Using VASP 6.6.1 with PBEsol, we computed the mean nearest-neighbour distance, density of states near the Fermi level and work function of 11 films that contain tantalum. The table gives the values.

```
crystal,crystal structure,film,mean nearest-neighbour distance (Å),DOS within 0.2 eV of the Fermi level (states/eV per atom),work function (eV)
Ta3W3S2O10(100),–,"10 Å, S at the surface",2.04,0.463,4.7
HfTa4C5(100),C2/m,9.1 Å,2.11,0.437,4.5
Hf2TaSi3(001),–,"8 Å, Ta at the surface",2.52,0.662,4.4
TaWO4(100),–,"10 Å, O at the surface",1.97,0.459,4.3
Ta2VSi6(001),C222,6.5 Å,2.53,0.877,4.1
TaRu(11-20),R-3m,8.7 Å,2.63,1.069,4.1
TaSiC2(11-20),R3m,9.6 Å,1.91,0.251,4.1
TaMoN2(100),Imm2,7.2 Å,2.11,0.535,3.9
HfTaCN(11-20),R3m,6.3 Å,2.11,0.396,3.8
Zr3TaZnPt(100),–,"11 Å, Ta at the surface",2.73,1.228,3.8
TiTa6(111),–,"13 Å, Ti at the surface",2.72,1.423,3.4
```

At the top of the range for mean nearest-neighbour distance was Zr3TaZnPt(100) with 2.73 Å. At the bottom was TaSiC2(11-20) with 1.91 Å. On the whole, the mean nearest-neighbour distance tended to be larger where the density of states near the Fermi level was higher. Ta3W3S2O10(100) and HfTa4C5(100) went against the tendency. The density of states near the Fermi level was higher for Ta3W3S2O10(100) (0.463 states/eV per atom) than for HfTa4C5(100) (0.437 states/eV per atom), while the mean nearest-neighbour distance of Ta3W3S2O10(100) (2.04 Å) was smaller than that of HfTa4C5(100) (2.11 Å). Another case that did not fit was TaWO4(100) compared with HfTaCN(11-20). With 0.459 states/eV per atom, TaWO4(100) had the higher density of states near the Fermi level of the two (HfTaCN(11-20): 0.396 states/eV per atom). Its mean nearest-neighbour distance, however, was smaller, with 1.97 Å for TaWO4(100) and 2.11 Å for HfTaCN(11-20).